## Calculated maximum gap near the Fermi level and maximum atomic spin moment of point defects in crystals that contain oxygen

Here are the calculated maximum gap near the Fermi level and maximum atomic spin moment of 11 point defects in crystals that contain oxygen. Method: SCAN, run in VASP. All crystal structures had been relaxed with PBE before these calculations.

| crystal | crystal structure | defect | max. gap near the Fermi level (eV) | max. spin moment of an atom (μB) |
|---|---|---|---|---|
| Mg2Zn3O5 | Cm | Fe-doped, cell of 30 atoms | 1.14 | 3.6 |
| Zr3HfO8 | I-42m | Nb-doped, cell of 24 atoms | 3.06 | 0.9 |
| LiNbO3 | R3c | Li-on-Nb antisite, cell of 40 atoms | 2.00 | 0.8 |
| Mg4NbAlO8 | I-4 | Mg vacancy, cell of 27 atoms | 3.28 | 0.7 |
| ZrHfO4 | P-4m2 | Hf vacancy, cell of 23 atoms | 2.80 | 0.7 |
| Li2TaSbO6 | R-3 | Ta vacancy, cell of 39 atoms | 2.46 | 0.6 |
| LaInCu2O4 | C2/m | 25% N, +2% biaxial strain in the (001) plane | 0.56 | 0.4 |
| Na2TaNbO6 | R-3 | Na-on-Nb antisite, cell of 40 atoms | 2.21 | 0.4 |
| Si2N2O | Cmc2_1 | Ge-doped, cell of 40 atoms | 2.71 | 0.4 |
| Li2ZrO3 | C2/c | Pb-doped, cell of 36 atoms | 2.94 | 0.3 |
| Mg2TiO4 | Imma | Mg-on-Ti antisite, cell of 28 atoms | 2.75 | 0.3 |

Sorted by maximum atomic spin moment, the crystals show no clear pattern in maximum gap near the Fermi level. For the 3 crystals that contain magnesium, the maximum atomic spin moment averages 1.5 μB. The remaining crystals average 0.6 μB.